The table below lists the Grüneisen parameter, entropy at 298 K, Young's modulus and volume per atom of 9 crystals of space group R-3m, calculated with PBEsol in VASP 6.6.1.

| crystal | Grüneisen parameter at 300 K | entropy at 298 K (J/(K·mol of atoms)) | Young's modulus (GPa) | volume per atom (Å³) |
|---|---|---|---|---|
| K4ZnAs2 | 1.17 | 45.18 | 21 | 35.64 |
| AgBiTe2 | 2.26 | 51.71 | 55 | 28.13 |
| SnP3 | 0.77 | 29.06 | 72 | 20.21 |
| Ca2BrN | 1.55 | 28.64 | 97 | 19.87 |
| Al2SbP | 1.74 | 32.45 | 72 | 19.33 |
| Lu2ZrB6 | 1.29 | 14.87 | 467 | 10.60 |
| Zr2NbB6 | 1.43 | 11.98 | 545 | 9.73 |
| Ta2VB6 | 1.81 | 14.36 | 537 | 8.67 |
| TaV2B6 | 1.61 | 12.46 | 555 | 8.22 |

The volume per atom ranges from 8.22 Å³ for TaV2B6 up to 35.64 Å³ for K4ZnAs2. The Young's modulus mostly falls as the volume per atom rises. Ca2BrN does not fit this tendency. Its volume per atom is larger than that of Al2SbP (19.87 Å³ against 19.33 Å³), yet its Young's modulus is higher (97 GPa against 72 GPa). On average, the volume per atom comes to 9.30 Å³ for the 4 crystals that contain boron and to 24.64 Å³ for the remaining ones.